## Computed substitution energy, change in volume per atom, distance to the site's neighbours and density of states near the Fermi level for a set of point defects in crystals that contain aluminium

The following table gives 15 point defects in crystals that contain aluminium together with their substitution energy, change in volume per atom, distance to the site's neighbours and density of states near the Fermi level, as obtained from PBEsol calculations run in the unnamed plane-wave code.

\begin{tabular}{lrrrrrr}
\hline
crystal & crystal structure & defect & substitution energy (eV) & change in volume (\%) & mean distance to neighbours (Å) & DOS within 0.4 eV of the Fermi level (states/eV per atom) \\
\hline
AlIn3B2Sb6 & C222 & Sn-doped, cell of 24 atoms & 0.32 & -0.292 & 2.305 & 0.180 \\
AlAs & NiAs type & Si-doped, cell of 36 atoms & 0.91 & -0.165 & 2.594 & 0.224 \\
TiAl2 & I4\_1/amd & Hg-doped, cell of 24 atoms & 0.62 & 1.236 & 2.838 & 0.467 \\
Zr3AlIn2 & P4/mmm & Sn-doped, cell of 24 atoms & -0.16 & 1.033 & 3.024 & 0.675 \\
TiAlCu2 & Heusler & Sn-doped, cell of 32 atoms & 0.75 & 1.497 & 2.683 & 0.495 \\
Al3Ni2 & P-3m1 & Co-doped, cell of 45 atoms & 0.29 & -0.087 & 2.511 & 0.298 \\
AlCo2Si2 & P-3m1 & Zn-doped, cell of 45 atoms & 0.94 & 0.022 & 2.378 & 0.368 \\
AlPd & P2\_13 & Zn-doped, cell of 32 atoms & 0.98 & -0.037 & 2.626 & 0.302 \\
Mn3AlIr4 & Im-3m & Ge-doped, cell of 32 atoms & -0.47 & 0.353 & 2.585 & 0.570 \\
Nb2AlN3 & C2/m & O-doped, cell of 36 atoms & -1.75 & 0.041 & 2.187 & 0.315 \\
Al5Mo & P6\_322 & W-doped, cell of 36 atoms & 0.49 & -0.029 & 2.775 & 0.198 \\
Ti3Ta3Al2C4 & P3m1 & Zr-doped, cell of 48 atoms & 0.31 & 0.984 & 2.200 & 0.337 \\
Ti4NbAl2C3 & R3m & B-doped, cell of 40 atoms & 0.84 & 0.616 & 2.181 & 0.347 \\
AlPt3 & Cu3Au type & Au-doped, cell of 32 atoms & 0.58 & 0.493 & 2.769 & 0.573 \\
Zr5Al2C3 & R-3m & W-doped, cell of 30 atoms & 0.88 & -2.290 & 2.128 & 0.342 \\
\hline
\end{tabular}

The density of states near the Fermi level is highest for Sn-doped Zr3AlIn2 (0.675 states/eV per atom) and lowest for Sn-doped AlIn3B2Sb6 (0.180 states/eV per atom). Crystals with a larger change in volume per atom tend to have a higher density of states near the Fermi level as well, although the trend is not strict. One exception is worth pointing out: W-doped Al5Mo has a larger change in volume per atom than W-doped Zr5Al2C3 (-0.029 % against -2.290 %), but its density of states near the Fermi level is lower, 0.198 states/eV per atom compared with 0.342 states/eV per atom.

We treat every defect as neutral, and the defect energies assume that atoms are exchanged with the pure elements.